Crystals of two elements: calculated Fermi velocity and density of states near the Fermi level

This table collects PBEsol results for the Fermi velocity and density of states near the Fermi level of 11 crystals of two elements. I performed the calculations with GPAW. Before these calculations, I relaxed the crystal structures with a different method, r2SCAN. Note on the mass column: these values follow from the formulas and were not computed.

| crystal | mean Fermi velocity (×10⁵ m/s) | DOS within 0.2 eV of the Fermi level (states/eV per atom) | mean atomic mass (u) |
|---|---|---|---|
| ZrTi2 (P-6m2) | 2.302 | 1.172 | 62 |
| TaCo3 (Cu3Au type) | 2.548 | 0.995 | 89 |
| NbC (WC type) | 3.579 | 0.841 | 52 |
| GaMo (Cmcm) | 3.667 | 0.801 | 83 |
| PtS (wurtzite) | 4.266 | 0.780 | 114 |
| Ag2O (CdI2 type) | 3.854 | 0.619 | 77 |
| TiCu (P4/nmm) | 3.849 | 0.618 | 56 |
| NbTe (NiAs type) | 3.904 | 0.504 | 110 |
| Cu3Pb (I4/mmm) | 9.109 | 0.279 | 99 |
| ZnS (rock salt) | 3.526 | 0.247 | 49 |
| NbN (NiAs type) | 4.422 | 0.212 | 53 |

I find the highest density of states near the Fermi level for ZrTi2 and the lowest for NbN, at 1.172 states/eV per atom and 0.212 states/eV per atom respectively. As a rule, though not without exceptions, the crystals with a higher Fermi velocity are those whose density of states near the Fermi level is lower. An exception: PtS has a higher Fermi velocity than ZnS (4.266 ×10⁵ m/s against 3.526 ×10⁵ m/s), yet its density of states near the Fermi level of 0.780 states/eV per atom is higher than the 0.247 states/eV per atom of ZnS.